**Calculated electron affinity and band gap for films that contain aluminium**

The following data cover 18 films that contain aluminium. For each, the table gives the electron affinity and band gap, calculated with r2SCAN in VASP.

```
crystal            crystal structure    film  electron affinity (eV)  band gap (eV)
ScAl3N4(11-20)                  P3m1   6.4 Å                   2.179          3.039
ZnAlAsSe(11-20)                  R3m   8.0 Å                   3.613          2.245
AlGa2InP4(010)                    Cm   3.9 Å                   3.686          2.289
Al2AsN(010)                       Cm   7.1 Å                   3.691          0.898
ZnAlSbTe(11-20)                  R3m   8.7 Å                   3.716          1.572
AlAs(10-10)                 wurtzite   7.0 Å                   3.722          1.940
AlIn2Sb3(010)                   Imm2  13.6 Å                   3.750          1.060
GaAlN2(100)                    P-4m2   4.7 Å                   3.751          1.734
SrAlSnH(11-20)                  P3m1   6.7 Å                   3.809          0.250
AlGa2SbAs2(100)                I-4m2   8.2 Å                   3.970          1.019
Al2InSbAs2(100)                 Imm2   8.4 Å                   4.001          1.160
AlGa2P3(100)                      C2  17.3 Å                   4.225          1.441
Al3As2P(010)                    Imm2  11.9 Å                   4.253          1.456
InAlSb2(11-20)                   R3m   6.7 Å                   4.632          0.364
AlGa2Sb3(100)                   Imm2   6.5 Å                   4.649          0.269
AlAgO2(010)                   Pna2_1   6.9 Å                   4.717          1.280
Al2GaInSbAs3(010)                 Cm   6.2 Å                   4.721          0.582
Al4GaSb4As(010)                   Cm   6.5 Å                   4.830          0.363
```

- The electron affinity and the band gap tend to run in opposite directions here. Where the electron affinity is larger, the band gap is mostly smaller.
- AlAgO2(010) and SrAlSnH(11-20) show an exception. The electron affinity is larger for AlAgO2(010) (4.717 eV, against 3.809 eV for SrAlSnH(11-20)), yet the band gap of AlAgO2(010) is larger: 1.280 eV against 0.250 eV.
- Although the electron affinity of AlGa2InP4(010) (3.686 eV) is close to that of Al2AsN(010) (3.691 eV), their band gaps are well apart, at 2.289 eV and 0.898 eV.